**Films with (100) faces: density of states near the Fermi level, work function and net spin moment per atom**

This memo covers 9 films with (100) faces. For each, density of states near the Fermi level, work function and net spin moment per atom were calculated with PBEsol, using GPAW. The input structures had already been relaxed using PBE.

```
crystal         crystal structure                     film  DOS within 0.2 eV of the Fermi level (states/eV per atom)  work function (eV)  net moment per atom (μB)
TiRuO4(100)                  Cmmm                    6.5 Å                                                       0.61                5.87                     0.247
TaVSe4(100)                  Cmmm                    8.7 Å                                                       0.54                5.24                     0.294
Pd2Pt2Ru(100)                   –   8 Å, Ru at the surface                                                       1.61                5.09                     0.345
FeCoB2(100)                Pmn2_1                    4.5 Å                                                       0.67                4.97                     0.352
YFeAsS(100)                P4/nmm                    8.9 Å                                                       0.53                4.65                     0.495
CoCu(100)                    C2/m                    8.2 Å                                                       0.97                4.41                     0.858
LiFeAs(100)                     –   8 Å, Li at the surface                                                       0.69                4.17                     0.531
Hf2TiVSi4(100)                  –    7 Å, V at the surface                                                       0.66                4.07                     0.177
Ti3CuSi2(100)                   –  10 Å, Cu at the surface                                                       0.86                3.14                     0.095
```

No clear link between the density of states near the Fermi level and the net spin moment per atom appears in these results. The 3 crystals that contain titanium have a mean net spin moment per atom of 0.173 μB. The others average 0.479 μB. The net spin moment per atom ranges from 0.095 μB for Ti3CuSi2(100) to 0.858 μB for CoCu(100).